Computed mean nearest-neighbour distance and surface energy of films that contain calcium

We calculated the mean nearest-neighbour distance and surface energy of 19 films that contain calcium with SevenNet-0 in SevenNet 0.13.0. The table reports the results.

\begin{tabular}{lrrrr}
\hline
crystal & crystal structure & film & mean nearest-neighbour distance (Å) & surface energy (J/m²) \\
\hline
CaZn2Si2(100) & Imm2 & 6.1 Å & 2.60 & 0.56 \\
SrCa4O5(010) & C2/m & 5.1 Å & 2.32 & 1.45 \\
Ca2CuO3(100) & Immm & 8.1 Å & 2.03 & 1.32 \\
CaI2(001) & Pnnm & 4.5 Å & 3.05 & 0.11 \\
Ca4Bi2O(100) & I4/mmm & 7.0 Å & 2.70 & 0.55 \\
CaZn2Sb2(10-11) & P-3m1 & 6.9 Å & 2.75 & 0.27 \\
Ca2PbO4(010) & Pbam & 9.7 Å & 2.22 & 0.96 \\
CaO(001) & rock salt & 9.6 Å & 2.35 & 0.60 \\
CaIF(11-20) & P6\_3/mmc & 8.3 Å & 2.49 & 0.15 \\
CaSnO3(10-11) & R-3 & 18.2 Å & 2.10 & 1.22 \\
Ca2PbF6(10-10) & P-3m1 & 13.9 Å & 2.33 & 0.57 \\
SrCaCdPt2(010) & Imm2 & 8.8 Å & 2.80 & 0.73 \\
CaMnSi(100) & P4/nmm & 9.8 Å & 2.55 & 0.94 \\
CaAgP(10-10) & P-62m & 18.3 Å & 2.72 & 0.78 \\
CaTiBePb2(100) & P4/nmm & 4.5 Å & 2.68 & 0.59 \\
CaMg2Sb2(10-11) & P-3m1 & 7.1 Å & 2.86 & 0.54 \\
CaSi2(10-11) & R-3m & 12.9 Å & 2.62 & 0.71 \\
CaZrO3(100) & Pnma & 5.8 Å & 2.07 & 1.00 \\
Ca3AsN(001) & Pnma & 6.6 Å & 2.44 & 0.58 \\
\hline
\end{tabular}

Among these crystals, CaI2(001) reaches the largest mean nearest-neighbour distance. The crystal with the smallest mean nearest-neighbour distance is Ca2CuO3(100). The mean nearest-neighbour distance mostly falls as the surface energy rises. Compare SrCaCdPt2(010) with CaIF(11-20). The surface energy is 0.73 J/m² for SrCaCdPt2(010) and 0.15 J/m² for CaIF(11-20). The mean nearest-neighbour distance, however, is 2.80 Å for SrCaCdPt2(010) and 2.49 Å for CaIF(11-20), so it is larger for SrCaCdPt2(010).